Mean nearest-neighbour distance, formation energy and density of crystals that contain silicon

I calculated the mean nearest-neighbour distance, formation energy and density of 17 crystals that contain silicon with PET-OMAD-S, using UPET 0.3.1, and the values are collected in the table below. The mean atomic mass I list is simply worked out from the formula of each crystal.

```
crystal,mean nearest-neighbour distance (Å),formation energy (eV/atom),density (g/cm³),mean atomic mass (u)
W2MoSi4Ge2 (Imm2),2.60,-0.35,9.61,80.14
Ag6SiSb (Pmm2),2.83,0.09,9.52,99.63
VW3Si6Ge2 (C2/m),2.59,-0.35,9.34,76.35
HfVSi (P4/nmm),2.58,-0.77,9.16,85.84
Ti2W2Si3Ge (Pmm2),2.60,-0.33,8.83,77.54
TaSiGeC (R3m),2.05,0.29,7.37,73.42
Ti3WSi4 (Pm),2.46,-0.68,6.41,54.97
Zr2ZnCuSi4 (P-4m2),2.57,-0.60,5.73,52.96
Ba2Hf2SiCl5 (Immm),2.69,-1.59,5.50,83.70
Li2HgSiSe4 (Ama2),2.38,-0.71,4.86,69.80
MgGa2SiAs4 (Aem2),2.41,-0.27,4.41,61.44
TiSi (Pnma),2.47,-0.86,4.35,37.98
Mg3Si2GeN6 (P31m),1.80,-0.81,3.52,23.81
Si9GeSnC (Cm),2.23,0.19,3.27,38.01
Si3Ge (P3m1),2.37,0.01,3.16,39.22
Si5C (I-4m2),2.16,0.19,2.58,25.41
LiSi2C4 (Amm2),1.68,0.39,2.18,15.88
```

As far as I can see, density and mean atomic mass tend to rise together here. An exception I noticed is VW3Si6Ge2: its density of 9.34 g/cm³ is above the 5.50 g/cm³ of Ba2Hf2SiCl5, but its mean atomic mass, 76.35 u, is lower than the 83.70 u I get for Ba2Hf2SiCl5. Ba2Hf2SiCl5 has the heavier atoms, yet it is less dense than VW3Si6Ge2. This comes from the larger volume per atom, 25.28 Å³ compared with 13.57 Å³. The same happens with W2MoSi4Ge2 and HfVSi. The density is 9.61 g/cm³ for W2MoSi4Ge2 and 9.16 g/cm³ for HfVSi, so the density of W2MoSi4Ge2 is higher, and still the mean atomic mass of W2MoSi4Ge2 (80.14 u) is lower than that of HfVSi (85.84 u). Although the atoms of HfVSi are heavier than those of W2MoSi4Ge2, each takes up more room (15.57 Å³ against 13.84 Å³), and that is why HfVSi is the less dense of the two.